### Calculated Young's modulus, minimum optical phonon frequency, mean nearest-neighbour distance and Debye temperature of crystals of three elements

Each row of the table below is one of 14 crystals of three elements. The columns give the Young's modulus, minimum optical phonon frequency, mean nearest-neighbour distance and Debye temperature, which we calculated with PET-MAD-S 1.6 in UPET.

<table>
<tr><th>crystal</th><th>structure</th><th>Young's modulus (GPa)</th><th>min. optical phonon at Γ (cm⁻¹)</th><th>mean nearest-neighbour distance (Å)</th><th>elastic Debye temperature (K)</th></tr>
<tr><td>B4PN3</td><td>P3m1</td><td>564.54</td><td>231</td><td>1.605</td><td>1440.40</td></tr>
<tr><td>YSc2N3</td><td>P4/mmm</td><td>333.84</td><td>112</td><td>2.254</td><td>763.20</td></tr>
<tr><td>Ti3TaC4</td><td>Pm-3m</td><td>427.35</td><td>179</td><td>2.188</td><td>735.18</td></tr>
<tr><td>Ge5SnN8</td><td>R-3m</td><td>375.12</td><td>127</td><td>1.941</td><td>721.05</td></tr>
<tr><td>ZrTi3Si4</td><td>P2_1/m</td><td>226.17</td><td>128</td><td>2.499</td><td>590.42</td></tr>
<tr><td>InAlN2</td><td>R3m</td><td>213.26</td><td>150</td><td>1.952</td><td>550.69</td></tr>
<tr><td>Hf5C2N3</td><td>R-3m</td><td>375.04</td><td>72</td><td>2.272</td><td>490.58</td></tr>
<tr><td>HfWC</td><td>P3m1</td><td>287.40</td><td>107</td><td>2.185</td><td>376.83</td></tr>
<tr><td>Ba2HF3</td><td>R3m</td><td>69.40</td><td>68</td><td>2.677</td><td>296.59</td></tr>
<tr><td>Mg6Te5Se</td><td>Cmmm</td><td>76.55</td><td>−69</td><td>2.872</td><td>289.27</td></tr>
<tr><td>WSn2O5</td><td>C2/m</td><td>44.92</td><td>50</td><td>1.946</td><td>217.68</td></tr>
<tr><td>PdPtGe</td><td>Amm2</td><td>82.40</td><td>40</td><td>2.520</td><td>199.51</td></tr>
<tr><td>Zn6Sb3As</td><td>R-3m</td><td>42.33</td><td>−40</td><td>2.590</td><td>189.66</td></tr>
<tr><td>ZnSnBi2</td><td>R3m</td><td>44.18</td><td>30</td><td>2.791</td><td>156.60</td></tr>
</table>

The mean nearest-neighbour distance was largest for Mg6Te5Se at 2.872 Å and smallest for B4PN3 at 1.605 Å. The mean nearest-neighbour distance and the minimum optical phonon frequency tended to move in opposite directions. Crystals whose mean nearest-neighbour distance was larger mostly had a minimum optical phonon frequency that was lower.

The trend breaks for ZrTi3Si4 and WSn2O5. Although the mean nearest-neighbour distance of ZrTi3Si4 is larger (2.499 Å, compared with 1.946 Å for WSn2O5), the minimum optical phonon frequency of ZrTi3Si4 is higher (128 cm⁻¹, compared with 50 cm⁻¹). Likewise, Ti3TaC4 had a larger mean nearest-neighbour distance than Ge5SnN8 (2.188 Å versus 1.941 Å). Its minimum optical phonon frequency, however, was higher: we obtained 179 cm⁻¹ for Ti3TaC4 and 127 cm⁻¹ for Ge5SnN8.

Some frequencies in the table came out negative. By convention, these represented imaginary frequencies, which meant the structure could not remain stable as it was.